Calculated change in volume per atom and distance to the site's neighbours for point defects in crystals that contain indium

The table lists the change in volume per atom and distance to the site's neighbours of 7 point defects in crystals that contain indium, calculated with WC in GPAW.

```
crystal     crystal structure                                           defect  change in volume (%)  mean distance to neighbours (Å)
Ga3InN4                  P3m1                                          6.25% O                 0.863                            2.065
Ga3In3As5P               Pmm2                       Sn-doped, cell of 24 atoms                 1.188                            2.609
InP                 rock salt                                           25% Fe                -5.097                            2.682
In3Pd2                  P-3m1                                         11.1% Pb                 2.267                            2.819
InAs                     R-3m  25% Sn, +0.8% biaxial strain in the (111) plane                 0.525                            2.839
LuInAu2               Heusler                                           25% Al                -1.606                            2.844
InSb                    I-4m2  25% Pb, +1.5% biaxial strain in the (001) plane                 3.741                            2.967
```

Sorting by distance to the site's neighbours does not bring the change in volume per atom into any recognisable order for this set. The distance to the site's neighbours ranges from 2.065 Å for Ga3InN4 with 6.25% O to 2.967 Å for InSb with 25% Pb. In3Pd2 with 11.1% Pb and LuInAu2 with 25% Al have nearly the same distance to the site's neighbours (2.819 Å and 2.844 Å), but clearly different values of change in volume per atom: 2.267 % and -1.606 %.